# Table of calculated mean nearest-neighbour distance, longitudinal speed of sound, Poisson's ratio and effective electron mass for crystals of space group C2/m

Calculations with the unnamed code at the PBEsol level yielded the mean nearest-neighbour distance, longitudinal speed of sound, Poisson's ratio and effective electron mass reported below for 10 crystals of space group C2/m.

```json
[
  {"crystal": "Al2Ga2GeO8", "mean nearest-neighbour distance (Å)": 1.811, "longitudinal speed of sound (km/s)": 7.74, "Poisson's ratio": 0.2928, "electron mass (mₑ)": 0.32},
  {"crystal": "Na2HfZnO4", "mean nearest-neighbour distance (Å)": 2.171, "longitudinal speed of sound (km/s)": 5.37, "Poisson's ratio": 0.2739, "electron mass (mₑ)": 0.36},
  {"crystal": "Ca2Ge3O8", "mean nearest-neighbour distance (Å)": 1.945, "longitudinal speed of sound (km/s)": 6.91, "Poisson's ratio": 0.3092, "electron mass (mₑ)": 0.38},
  {"crystal": "YS2", "mean nearest-neighbour distance (Å)": 2.495, "longitudinal speed of sound (km/s)": 5.54, "Poisson's ratio": 0.3259, "electron mass (mₑ)": 0.40},
  {"crystal": "Li3InCo2O6", "mean nearest-neighbour distance (Å)": 1.965, "longitudinal speed of sound (km/s)": 6.12, "Poisson's ratio": 0.3050, "electron mass (mₑ)": 1.75},
  {"crystal": "RbK5F6", "mean nearest-neighbour distance (Å)": 2.636, "longitudinal speed of sound (km/s)": 4.41, "Poisson's ratio": 0.2722, "electron mass (mₑ)": 0.52},
  {"crystal": "Ba2Ag2O3", "mean nearest-neighbour distance (Å)": 2.139, "longitudinal speed of sound (km/s)": 3.56, "Poisson's ratio": 0.3447, "electron mass (mₑ)": 0.68},
  {"crystal": "ThZr2O6", "mean nearest-neighbour distance (Å)": 2.061, "longitudinal speed of sound (km/s)": 5.75, "Poisson's ratio": 0.3234, "electron mass (mₑ)": 1.49},
  {"crystal": "Sc2Al2InN5", "mean nearest-neighbour distance (Å)": 2.099, "longitudinal speed of sound (km/s)": 8.67, "Poisson's ratio": 0.2262, "electron mass (mₑ)": 0.55},
  {"crystal": "Mg2TaN3", "mean nearest-neighbour distance (Å)": 2.125, "longitudinal speed of sound (km/s)": 7.27, "Poisson's ratio": 0.2045, "electron mass (mₑ)": 0.38}
]
```

Of all entries, RbK5F6 shows the largest mean nearest-neighbour distance, 2.636 Å, and Al2Ga2GeO8 the smallest, 1.811 Å. The mean nearest-neighbour distance tends to decrease as the longitudinal speed of sound increases, so that crystals whose longitudinal speed of sound is higher mostly show a smaller mean nearest-neighbour distance. Not all pairs follow the trend. For Sc2Al2InN5, the longitudinal speed of sound is higher than for Ca2Ge3O8 (8.67 km/s against 6.91 km/s), while the mean nearest-neighbour distance of Sc2Al2InN5 (2.099 Å) is larger than that of Ca2Ge3O8 (1.945 Å).